Shear modulus, maximum zone-centre phonon frequency without LO shift, mean nearest-neighbour distance and formation energy computed for crystals of space group P4/mmm

The data set contains 11 crystals of space group P4/mmm. For each, the shear modulus, maximum zone-centre phonon frequency without LO shift, mean nearest-neighbour distance and formation energy were calculated with PET-OMAD-S, using UPET.

```json
[
  {"crystal": "Y2InPdPb4", "shear modulus (GPa)": 16.4, "max. phonon at Γ, no LO shift (cm⁻¹)": 158.0, "mean nearest-neighbour distance (Å)": 3.1924, "formation energy (eV/atom)": -0.4166},
  {"crystal": "CaPbS2", "shear modulus (GPa)": 31.3, "max. phonon at Γ, no LO shift (cm⁻¹)": 183.3, "mean nearest-neighbour distance (Å)": 2.8939, "formation energy (eV/atom)": -1.3707},
  {"crystal": "Zr4AgAu", "shear modulus (GPa)": 28.2, "max. phonon at Γ, no LO shift (cm⁻¹)": 203.5, "mean nearest-neighbour distance (Å)": 2.9665, "formation energy (eV/atom)": -0.2727},
  {"crystal": "NaSc2HgTe4", "shear modulus (GPa)": 22.5, "max. phonon at Γ, no LO shift (cm⁻¹)": 220.4, "mean nearest-neighbour distance (Å)": 2.9769, "formation energy (eV/atom)": -0.8239},
  {"crystal": "NbCu", "shear modulus (GPa)": 53.5, "max. phonon at Γ, no LO shift (cm⁻¹)": 235.1, "mean nearest-neighbour distance (Å)": 2.7355, "formation energy (eV/atom)": 0.0756},
  {"crystal": "NbW3", "shear modulus (GPa)": 97.8, "max. phonon at Γ, no LO shift (cm⁻¹)": 250.9, "mean nearest-neighbour distance (Å)": 2.7551, "formation energy (eV/atom)": -0.0309},
  {"crystal": "Ti3NbAl4", "shear modulus (GPa)": 64.8, "max. phonon at Γ, no LO shift (cm⁻¹)": 318.7, "mean nearest-neighbour distance (Å)": 2.7932, "formation energy (eV/atom)": -0.3860},
  {"crystal": "LiZnPt2", "shear modulus (GPa)": 57.7, "max. phonon at Γ, no LO shift (cm⁻¹)": 460.6, "mean nearest-neighbour distance (Å)": 2.5630, "formation energy (eV/atom)": -0.5267},
  {"crystal": "CaMg2AsN", "shear modulus (GPa)": 62.8, "max. phonon at Γ, no LO shift (cm⁻¹)": 521.0, "mean nearest-neighbour distance (Å)": 2.3396, "formation energy (eV/atom)": -0.9144},
  {"crystal": "Sr2LiCBr", "shear modulus (GPa)": 26.0, "max. phonon at Γ, no LO shift (cm⁻¹)": 556.8, "mean nearest-neighbour distance (Å)": 2.5837, "formation energy (eV/atom)": -0.3881},
  {"crystal": "TiMoN2", "shear modulus (GPa)": 116.1, "max. phonon at Γ, no LO shift (cm⁻¹)": 563.1, "mean nearest-neighbour distance (Å)": 2.1227, "formation energy (eV/atom)": -1.1028}
]
```

TiMoN2 shows the highest shear modulus in the set, 116.1 GPa, while Y2InPdPb4 shows the lowest, 16.4 GPa. In general, a higher shear modulus is accompanied by a smaller mean nearest-neighbour distance, with some exceptions. NbW3 and LiZnPt2 run against the tendency: with a shear modulus of 97.8 GPa against 57.7 GPa, NbW3 has the higher shear modulus, whereas its mean nearest-neighbour distance, 2.7551 Å against 2.5630 Å, is larger.